# Exercise: comparing minimum direct gap, electron affinity and ionisation energy across films with (010) faces

We start from a table of 14 films with (010) faces. For each one it gives the minimum direct gap, electron affinity and ionisation energy, as calculated with PBE+D3(BJ) in VASP. The crystal structures used here had been relaxed beforehand with PBEsol.

```
crystal	crystal structure	film	minimum direct gap (eV)	electron affinity (eV)	ionisation energy (eV)
Ga3InP4(010)	Cm	5.9 Å	0.690	4.863	5.3
LiC(010)	Immm	12.1 Å	2.798	3.503	6.2
CdBiBrO2(010)	P2_1/m	4.2 Å	3.058	3.562	6.6
SiGeO4(010)	Cmmm	15.3 Å	2.219	5.470	7.6
Na3Ag2Cl5(010)	Immm	11.0 Å	2.160	2.977	5.1
Al2SiGeO7(010)	Cm	7.9 Å	2.980	4.473	7.4
Al2GaP3(010)	Imm2	5.8 Å	0.726	4.992	5.5
BaGa2As2(010)	P2_1/c	19.7 Å	0.903	2.606	3.5
InTe(010)	C2/m	4.5 Å	0.985	4.300	5.1
AlGaInAs3(010)	Imm2	8.2 Å	1.201	4.000	5.0
LaSi(010)	Pnma	4.0 Å	0.401	2.324	2.6
Al2In2PN3(010)	Cm	8.8 Å	0.911	4.392	5.3
AlGa2SbAs2(010)	Imm2	8.3 Å	0.972	4.010	4.8
AgBiO2(010)	C2/m	8.8 Å	1.238	3.304	4.5
```

Crystals with a higher ionisation energy mostly have a larger electron affinity as well. A case that runs against it is LiC(010), whose ionisation energy of 6.2 eV exceeds the 5.1 eV of InTe(010), while its electron affinity of 3.503 eV is smaller than the value for InTe(010), 4.300 eV.

Another exception is found when we compare CdBiBrO2(010) with Ga3InP4(010). The ionisation energy of CdBiBrO2(010) is higher, 6.6 eV against 5.3 eV, but its electron affinity is smaller: 3.562 eV for CdBiBrO2(010) and 4.863 eV for Ga3InP4(010). In this set, no crystal has an electron affinity above that of SiGeO4(010) (5.470 eV), and none has one below that of LaSi(010) (2.324 eV).